## Crystals that contain sulfur: calculated formation energy and net spin moment per atom

We calculated the formation energy and net spin moment per atom of 9 crystals that contain sulfur with PBEsol, using GPAW, and collect the results in the table below. The column for the mean atomic mass contains values derived from the chemical formulae, not from the calculations.

```
crystal,formation energy (eV/atom),net moment per atom (μB),mean atomic mass (u)
NaVS2 (R3m),-1.044,0.5,35
NaCrS2 (P-3m1),-0.964,0.8,35
Li2VSeS (Cmm2),-0.805,0.5,35
CaFe2S2O (Pmmn),-1.163,1.1,39
Fe3S4 (Fd-3m),-0.492,0.3,42
FeSbS3 (R3c),-0.281,0.0,55
Co3GeSnS2 (R-3m),-0.411,0.1,62
Fe2HgS4 (spinel),-0.376,0.3,63
Co3Sn2S2 (R-3m),-0.453,0.1,68
```

With a net spin moment per atom of 1.1 μB, CaFe2S2O stands at the upper end of the range, while FeSbS3, at 0.0 μB, marks the lower end. For the majority of entries, a crystal whose formation energy is higher than that of another has a smaller net spin moment per atom. This trend is not without exceptions. Fe2HgS4 has a higher formation energy than Co3Sn2S2 (-0.376 eV/atom against -0.453 eV/atom), yet its net spin moment per atom is larger (0.3 μB against 0.1 μB).